### Overview of band gaps in crystals that contain selenium

For 13 crystals that contain selenium, we calculated the band gaps with HSE06@PBE in GPAW 26.7.0, and the results are collected below. Structures were not relaxed in these runs but taken from a prior relaxation with PBEsol. No calculation is needed for the mean atomic mass, which is fixed by the chemical formula.

| crystal | structure | mean atomic mass (u) | band gap (eV) |
|---|---|---|---|
| Li2H2SeO5 | P2_1 | 17.5 | 6.2 |
| Na8Se3O | Pm-3m | 36.4 | 2.6 |
| La4SeS3O4 | Cm | 66.2 | 2.0 |
| Y2SeO2 | I4/mmm | 57.8 | 3.2 |
| Li8SeO3 | Pm-3m | 15.2 | 4.1 |
| Sr4Te3Se | Pm-3m | 101.5 | 2.5 |
| GaInSeS | Pm | 73.9 | 1.4 |
| Rb2PtSe2 | Immm | 104.8 | 2.0 |
| In2CdSe4 | I-4 | 94.0 | 1.7 |
| SiSe2 | P3_221 | 62.0 | 2.3 |
| Pb2SeS | Fd-3m | 131.4 | 0.6 |
| Cd6TeSeS4 | R3 | 84.1 | 1.6 |
| K4Li4Se3S | I4mm | 37.8 | 3.7 |

Li2H2SeO5 has the largest band gap in the table, at 6.2 eV, while Pb2SeS has the smallest band gap, at 0.6 eV. Crystals with a larger band gap mostly show a lower mean atomic mass, with some exceptions. One exception is Rb2PtSe2 against GaInSeS: Rb2PtSe2 has the larger band gap (2.0 eV against 1.4 eV), yet its mean atomic mass is higher, at 104.8 u compared with 73.9 u. The mean band gap is 4.7 eV for the 3 crystals that contain lithium and 2.0 eV for all the others.